For 13 crystals of two elements we calculated the transverse speed of sound and elastic constant C11 with SevenNet-0, using SevenNet, and the results are collected in the following table.

| crystal | structure | transverse speed of sound (km/s) | C11 (GPa) |
|---|---|---|---|
| MoC | WC type | 3.99 | 469.28 |
| ZrO2 | fluorite | 3.94 | 445.28 |
| ZrO2 | P4_2/nmc | 2.60 | 318.30 |
| CoCu | WC type | 2.33 | 226.89 |
| NiPd | WC type | 2.17 | 221.92 |
| AuBi2 | fluorite | 0.91 | 83.32 |
| MgSe | wurtzite | 2.49 | 76.52 |
| K2O | antifluorite | 2.51 | 72.41 |
| SrCl2 | fluorite | 2.26 | 70.80 |
| GdCd2 | cubic Laves | 1.28 | 61.57 |
| In2Au | antifluorite | 0.95 | 59.67 |
| RbF | rock salt | 1.85 | 44.16 |
| SnO2 | P3_221 | 1.29 | 25.40 |

Of the crystals in the table, MoC has the highest transverse speed of sound, at 3.99 km/s, and AuBi2 has the lowest transverse speed of sound, at 0.91 km/s. The transverse speed of sound and the elastic constant C11 mostly rise together here. RbF and AuBi2 go against this. Although RbF has the higher transverse speed of sound of the two, 1.85 km/s against 0.91 km/s, its elastic constant C11 is lower, 44.16 GPa against 83.32 GPa. We find a further case in K2O and NiPd. With 2.51 km/s, the transverse speed of sound of K2O is higher than the 2.17 km/s of NiPd, yet the elastic constant C11 of K2O, 72.41 GPa, is lower than that of NiPd, 221.92 GPa.